# Table of crystals that contain sulfur with minimum direct gaps

We calculated the minimum direct gaps of 9 crystals that contain sulfur. The method was HSE03. The calculations ran in VASP. Before these calculations, all structures were relaxed with PBE+D3(BJ). The mean atomic mass is not a result of the calculations. It follows from the formula.

| crystal | structure | minimum direct gap (eV) | mean atomic mass (u) |
|---|---|---|---|
| Bi2SI2O | P-4m2 | 2.1 | 119.97 |
| Bi2SBr2O | P-4m2 | 2.2 | 104.30 |
| HfSeS | P-3m1 | 2.1 | 96.51 |
| Hf3SnSe5S3 | P3m1 | 1.5 | 95.43 |
| SnSeS | P2_1/m | 1.4 | 76.58 |
| Mo4Se5S3 | P3m1 | 1.4 | 72.90 |
| PtSn2S6 | P-3m1 | 2.0 | 69.43 |
| Sn2SeS3 | Pmc2_1 | 1.4 | 68.76 |
| Hf2TiSnS8 | Pm | 1.2 | 65.00 |

The minimum direct gap and the mean atomic mass tend to rise together. There may be exceptions. Compare PtSn2S6 with SnSeS. PtSn2S6 has a minimum direct gap of 2.0 eV, SnSeS one of 1.4 eV. Still, PtSn2S6 has a lower mean atomic mass, with 69.43 u against 76.58 u. The mean minimum direct gap is 1.5 eV for the 5 crystals that contain tin. It is 2.0 eV for the others.